Values of density, lattice parameter a and band gap for crystals of space group Pa-3

For 7 crystals of space group Pa-3, the table gives the density, lattice parameter a and band gap, all calculated in SIESTA at the AM05 level.

```
crystal,density (g/cm³),a (Å),band gap (eV)
MnS2,4.90,5.44,0.0
AlAs,3.97,6.98,0.3
ZnO2,5.57,4.88,2.3
NbAs2,6.42,6.31,0.0
RuTe2,8.98,6.41,0.0
NiS2,4.83,5.53,0.0
RuS2,6.27,5.59,0.5
```

At 6.98 Å, the lattice parameter a of AlAs is the largest lattice parameter a here. The smallest lattice parameter a is that of ZnO2, at 4.88 Å. Sorting by band gap doesn't bring the lattice parameter a into any clear order here. For the 3 crystals that contain sulfur, the mean lattice parameter a comes to 5.52 Å. The remaining crystals average 6.14 Å.